## Computed density, density of states near the Fermi level and mean nearest-neighbour distance across crystals of three elements

For 8 crystals of three elements, I calculated density, density of states near the Fermi level and mean nearest-neighbour distance with r2SCAN in VASP, and the table collects them.

\begin{tabular}{lrrrr}
\hline
crystal & structure & density (g/cm³) & DOS within 0.2 eV of the Fermi level (states/eV per atom) & mean nearest-neighbour distance (Å) \\
\hline
SrCrO2 & P4/mmm & 5.23 & 0.220 & 2.15 \\
ZrCdO3 & cubic perovskite & 6.05 & 0.185 & 2.22 \\
NiPtSi2 & Pmc2\_1 & 9.56 & 0.237 & 2.32 \\
Al3IrW & I4mm & 10.58 & 0.635 & 2.62 \\
VWGe4 & C2/m & 9.85 & 0.360 & 2.65 \\
Au3Pd3Sn2 & Pmm2 & 13.68 & 0.365 & 2.84 \\
LaInPt & P-62m & 10.35 & 0.741 & 2.96 \\
AuPdPb4 & I422 & 12.54 & 0.424 & 3.02 \\
\hline
\end{tabular}

There is a tendency for density and mean nearest-neighbour distance to rise together: where the density is higher, the mean nearest-neighbour distance is usually larger too. Not every crystal follows the trend. For Al3IrW the density is 10.58 g/cm³, higher than the 9.85 g/cm³ of VWGe4, and still its mean nearest-neighbour distance (2.62 Å) is smaller than that of VWGe4 (2.65 Å).